### Calculated lattice parameter a and density for crystals with the bcc structure

Here you will find 9 crystals with the bcc structure together with their lattice parameter a and density. Every value comes from a PBEsol+D4 calculation run in VASP 6.6.1.

```
crystal	a (Å)	density (g/cm³)
Pt	3.104	21.7
W	3.144	19.6
Pd	3.067	12.2
Fe	2.771	8.7
Gd	3.925	8.6
Zn	3.035	7.8
Zr	3.506	7.0
V	2.947	6.6
Cs	5.988	2.1
```

The largest lattice parameter a in this set belongs to Cs (5.988 Å). The smallest belongs to Fe (2.771 Å). For these crystals, density and lattice parameter a vary largely independently of each other.